## Crystals that contain tin, with computed formation energy and density of states near the Fermi level

Calculations with r2SCAN+rVV10 in the unnamed plane-wave code were carried out for 8 crystals that contain tin, and the resulting formation energy and density of states near the Fermi level are tabulated below. It should be kept in mind that such calculations cannot establish whether every crystal listed can be made. Some are known only on paper.

| crystal | formation energy (eV/atom) | DOS within 0.2 eV of the Fermi level (states/eV per atom) |
|---|---|---|
| Yb3SnO (Pm-3m) | -1.84 | 0.60 |
| La2Ni2Sn (P4/mbm) | -0.52 | 0.68 |
| HfSnTe2Se2 (P3m1) | -0.75 | 0.15 |
| HgSnSe2 (P-6m2) | -0.11 | 0.19 |
| Ni4CuSn2Sb (I4/mmm) | 0.27 | 0.60 |
| Si3Ge2Sn2C3 (R3m) | 0.34 | 0.15 |
| AuPdSn8 (C222) | -0.10 | 0.35 |
| Ni4Sn2BiSb (I4/mmm) | 0.15 | 0.63 |

The table may be divided into the 3 crystals that contain nickel and the others. The mean density of states near the Fermi level is 0.64 states/eV per atom in the first group and 0.29 states/eV per atom in the second. The density of states near the Fermi level and the formation energy appear to vary independently of each other in this set.